**Table of crystals that contain scandium with density and volume per atom**

For 14 crystals that contain scandium I calculated the density and volume per atom with PBE, using VASP, and collected the results in the table below. Only the mean atomic mass is not a result of the calculations, since it is just the formula weight divided by the number of atoms.

| crystal | structure | density (g/cm³) | volume per atom (Å³) | mean atomic mass (u) |
|---|---|---|---|---|
| ScAl3N4 | Pmn2_1 | 3.28 | 11.5 | 23 |
| MgScC2N2 | C2/m | 2.88 | 11.7 | 20 |
| Sc3ZrF2 | P6/mmm | 4.21 | 17.3 | 44 |
| ScSi8 | P6/mmm | 2.83 | 17.6 | 30 |
| ScAl2As3 | P-4m2 | 4.74 | 18.9 | 54 |
| Li5Sc | P6/mmm | 1.11 | 19.8 | 13 |
| Sc3Ga2As | P6_3/mmc | 4.50 | 21.5 | 58 |
| Sc3Ta | P6_3/mmc | 5.93 | 22.1 | 79 |
| Sc2ICl | P4/mmm | 4.51 | 23.2 | 63 |
| Sc3Cu2 | Pm-3m | 3.66 | 23.8 | 52 |
| Sc3Te2 | Pm-3m | 4.27 | 30.3 | 78 |
| ScSb3S | R3 | 4.83 | 30.4 | 88 |
| ScSbTe3 | P4/mmm | 5.45 | 33.5 | 110 |
| RbYSc | P4/nmm | 2.64 | 46.0 | 73 |

There is a general tendency for the mean atomic mass to be higher when the volume per atom is larger, but it is a tendency, not a strict rule. Compare Li5Sc with Sc3ZrF2. Although Li5Sc has the larger volume per atom, 19.8 Å³ against 17.3 Å³, its mean atomic mass of 13 u is lower than that of Sc3ZrF2, 44 u. In this set, RbYSc has the largest volume per atom, 46.0 Å³, and ScAl3N4 the smallest, 11.5 Å³.

PBE usually gives volumes slightly larger than measured, and so densities slightly too low.